I calculated density, lattice parameter a and formation energy for 9 crystals of space group P422 with PBEsol, using the unnamed code. The results are collected in the table below. I did not calculate the mean atomic mass. It is taken from the formula of each crystal.

```
crystal     density (g/cm³)   a (Å)  formation energy (eV/atom)  mean atomic mass (u)
V2BiSbO8              6.410  5.5093                      -1.912                    47
TaNbS8                4.841  5.4655                      -0.681                    53
TaNbSe8               6.821  5.8879                      -0.568                    91
Ta8B3C               15.646  5.6942                      -0.472                   124
Al8Cu2PtIr            6.685  6.0619                      -0.446                    61
Ta8NiPt3             17.234  6.3171                      -0.385                   174
TaNbTe8               7.492  6.5049                      -0.305                   129
Ta8Ni3Pt             15.989  6.2216                      -0.302                   152
Ta8BC3               16.086  5.5701                      -0.287                   125
```

Sorting by lattice parameter a shows a tendency: the crystals with a larger lattice parameter a mostly have a higher mean atomic mass. Al8Cu2PtIr and Ta8BC3 are an exception. Al8Cu2PtIr has the larger lattice parameter a (6.0619 Å against 5.5701 Å). Yet its mean atomic mass is lower, at 61 u against 125 u. I find the largest lattice parameter a for TaNbTe8 (6.5049 Å) and the smallest for TaNbS8 (5.4655 Å).